The following values are calculated, not measured: defect formation energy and maximum gap near the Fermi level for 15 point defects in crystals that contain tantalum, obtained with PBEsol in Quantum ESPRESSO.

| crystal | crystal structure | defect | defect formation energy (eV) | max. gap near the Fermi level (eV) |
|---|---|---|---|---|
| LiTa2AgO6 | R3 | Ta vacancy (site 1 of 2), cell of 39 atoms | 12.9 | 2.2 |
| K3TaNb2O9 | Amm2 | K vacancy (site 1 of 2), cell of 29 atoms | 4.6 | 2.0 |
| Li2TaSbO6 | R3 | Li interstitial, cell of 41 atoms | -0.7 | 3.0 |
| TaNbO5 | Pm | O vacancy (site 4 of 5), cell of 27 atoms | 5.8 | 1.7 |
| YScTa2O8 | P2 | Sc-on-Ta antisite (site 2 of 2), cell of 24 atoms | 4.2 | 4.0 |
| LaYTa2O8 | C2 | Ta vacancy (site 1 of 2), cell of 23 atoms | 17.4 | 3.1 |
| LaTaO4 | C2/c | O vacancy (4-fold site), cell of 23 atoms | 6.0 | 2.5 |
| Li2TaNbO6 | R3 | O vacancy (site 1 of 2), cell of 39 atoms | 6.3 | 3.1 |
| Li16TaNbP8O | R3 | Cu interstitial, cell of 28 atoms | 0.9 | 1.4 |
| MgTa2O6 | P4_2/mnm | O vacancy (site 1 of 2), cell of 35 atoms | 6.6 | 2.0 |
| NaLiTaNbO6 | C2 | O vacancy (site 1 of 3), cell of 29 atoms | 5.9 | 2.6 |
| Sr2TaAlO6 | Fm-3m | Li interstitial, cell of 41 atoms | 2.6 | 3.6 |
| Ta2Zn3O8 | C2/c | O vacancy (site 4 of 4), cell of 25 atoms | 5.1 | 1.9 |
| Ta2O5 | Cmmm | Ta interstitial, cell of 29 atoms | 2.6 | 1.9 |
| K3Ta2NbB2O12 | Amm2 | B interstitial, cell of 41 atoms | 3.0 | 2.0 |

The Cu interstitial in Li16TaNbP8O shows the smallest maximum gap near the Fermi level (1.4 eV), and the Sc-on-Ta antisite in YScTa2O8 the largest (4.0 eV). Within this table, knowing the maximum gap near the Fermi level of a crystal tells one little about its defect formation energy.

Only neutral defects are considered here, and the energies assume exchange of atoms with the pure elements.